The following data cover 8 films that contain nitrogen. Their electron affinity, ionisation energy and band gap were calculated with AM05, using SIESTA 5.4.2. The structures used had previously been relaxed with PBE.

| crystal | crystal structure | film | electron affinity (eV) | ionisation energy (eV) | band gap (eV) |
|---|---|---|---|---|---|
| GaAl3N4(010) | Cm | 7.9 Å | 3.2 | 5.6 | 2.5 |
| La2YSc2InN6(010) | – | 7 Å, La at the surface | 1.2 | 1.6 | 0.3 |
| Ba3BiN(10-10) | P6_3/mmc | 20.2 Å | 1.7 | 2.3 | 0.6 |
| Sc2AlIn2N5(010) | Imm2 | 6.9 Å | 3.1 | 4.0 | 0.9 |
| AlGaIn2N4(010) | Cm | 6.7 Å | 4.2 | 5.3 | 1.1 |
| Y3Sc2InN6(010) | – | 7 Å, Y at the surface | 2.3 | 3.0 | 0.7 |
| Al2GaInN4(11-20) | P3m1 | 6.5 Å | 4.0 | 5.4 | 1.4 |
| In5AsN4(100) | Imm2 | 3.7 Å | 3.7 | 5.1 | 1.4 |

Where the ionisation energy is higher, the band gap is generally larger too. Compare AlGaIn2N4(010) with In5AsN4(100): the ionisation energy is 5.3 eV for AlGaIn2N4(010) and 5.1 eV for In5AsN4(100), so higher for AlGaIn2N4(010), whereas the band gap of AlGaIn2N4(010), 1.1 eV, is smaller than that of In5AsN4(100), 1.4 eV. Taking the 3 crystals that contain gallium separately gives a mean band gap of 1.7 eV, while the remaining crystals average 0.8 eV. At 2.5 eV, the band gap of GaAl3N4(010) is the largest in the table. The band gap of La2YSc2InN6(010), at 0.3 eV, is the smallest.